# Point defects in crystals that contain silicon and their calculated maximum shift of a host atom, outward shift of the neighbours and defect formation energy

Table 1 gives calculated values of maximum shift of a host atom, outward shift of the neighbours and defect formation energy for 9 point defects in crystals that contain silicon. The calculations used PET-OMat-S and were run in UPET.

```json
[
  {"crystal": "SiC", "crystal structure": "Imm2", "defect": "C-on-Si antisite, +2.25% biaxial strain in the (110) plane, cell of 32 atoms", "max. shift of a host atom (Å)": 0.22, "mean outward shift of neighbours (Å)": -0.213, "defect formation energy (eV)": 4.39},
  {"crystal": "Si3Ge2C", "crystal structure": "Cm", "defect": "Si vacancy (site 3 of 6), cell of 35 atoms", "max. shift of a host atom (Å)": 0.42, "mean outward shift of neighbours (Å)": -0.358, "defect formation energy (eV)": 1.27},
  {"crystal": "Co3NiSi8", "crystal structure": "Cmmm", "defect": "Si-on-Co antisite (site 2 of 2), cell of 24 atoms", "max. shift of a host atom (Å)": 0.14, "mean outward shift of neighbours (Å)": 0.138, "defect formation energy (eV)": 3.07},
  {"crystal": "FeSi", "crystal structure": "P2_13", "defect": "Si-on-Fe antisite, cell of 32 atoms", "max. shift of a host atom (Å)": 0.18, "mean outward shift of neighbours (Å)": 0.028, "defect formation energy (eV)": 2.60},
  {"crystal": "Si2Ge3Sn", "crystal structure": "P3m1", "defect": "Ge-on-Sn antisite (site 1 of 2), cell of 48 atoms", "max. shift of a host atom (Å)": 0.14, "mean outward shift of neighbours (Å)": -0.122, "defect formation energy (eV)": -0.31},
  {"crystal": "Si4Ge3Sn3", "crystal structure": "R3m", "defect": "Si-on-Ge antisite (next to 1 Ge and 3 Si), cell of 30 atoms", "max. shift of a host atom (Å)": 0.06, "mean outward shift of neighbours (Å)": -0.050, "defect formation energy (eV)": 0.13},
  {"crystal": "MoSi2C3", "crystal structure": "P3m1", "defect": "C vacancy (site 5 of 6), cell of 47 atoms", "max. shift of a host atom (Å)": 0.28, "mean outward shift of neighbours (Å)": -0.244, "defect formation energy (eV)": -0.08},
  {"crystal": "Pd2Si", "crystal structure": "I4/mmm", "defect": "Si-on-Pd antisite, +1.5% biaxial strain in the (001) plane, cell of 24 atoms", "max. shift of a host atom (Å)": 0.01, "mean outward shift of neighbours (Å)": -0.004, "defect formation energy (eV)": 0.91},
  {"crystal": "SiGe", "crystal structure": "P-6m2", "defect": "Si vacancy, cell of 35 atoms", "max. shift of a host atom (Å)": 0.28, "mean outward shift of neighbours (Å)": -0.234, "defect formation energy (eV)": 2.78}
]
```

In most cases, a larger outward shift of the neighbours goes with a smaller maximum shift of a host atom. The trend does not hold for the Si-on-Co antisite in Co3NiSi8 relative to the Si-on-Pd antisite in Pd2Si. The outward shift of the neighbours is larger for the Si-on-Co antisite in Co3NiSi8 (0.138 Å) than for the Si-on-Pd antisite in Pd2Si (-0.004 Å). The maximum shift of a host atom of the Si-on-Co antisite in Co3NiSi8 (0.14 Å) is nonetheless larger than that of the Si-on-Pd antisite in Pd2Si (0.01 Å). Crystals that contain carbon number 3 in this table. Their mean outward shift of the neighbours is -0.272 Å, compared with -0.041 Å for the others. Of the crystals listed, the Si-on-Co antisite in Co3NiSi8 has the largest outward shift of the neighbours, at 0.138 Å. The smallest outward shift of the neighbours belongs to the Si vacancy in Si3Ge2C, at -0.358 Å. Only neutral defects are treated. The reference for the exchanged atoms is the pure elements.